Gathered in the table are 8 crystals that contain silicon, together with their density of states near the Fermi level, degree of spin polarisation near the Fermi level and net spin moment per atom as calculated with FLEUR MaX-R8.1 using PW91. The crystal structures used here had previously been relaxed with PBE. Only the mean atomic mass is independent of the calculations, being determined by the formula alone.

| crystal | DOS within 0.2 eV of the Fermi level (states/eV per atom) | degree of spin polarisation (%) | net moment per atom (μB) | mean atomic mass (u) |
|---|---|---|---|---|
| Ru4SiGe (P-6m2) | 1.31 | 34 | 0.257 | 84.17 |
| Fe2Co4SiPb (R-3m) | 0.62 | 24 | 1.182 | 72.84 |
| Fe2Co4SiSb (R-3m) | 0.60 | 24 | 1.201 | 62.16 |
| Co7SiGe (P3m1) | 1.10 | 58 | 0.973 | 57.03 |
| Fe6SiGe (P4/mmm) | 0.73 | 63 | 1.571 | 54.47 |
| Co5Si3Ge2 (P4/mmm) | 0.59 | 26 | 0.299 | 52.42 |
| Fe3Si (Fm-3m) | 0.76 | 10 | 1.251 | 48.91 |
| FeSi (P6/mmm) | 0.71 | 62 | 0.562 | 41.97 |

Ru4SiGe has the smallest net spin moment per atom in the table, 0.257 μB, whereas that of Fe6SiGe, 1.571 μB, is the largest. Within this table, the mean atomic mass and the net spin moment per atom show no clear relation to each other. Those 5 crystals in the table that contain iron show a mean net spin moment per atom of 1.153 μB, the rest one of 0.510 μB.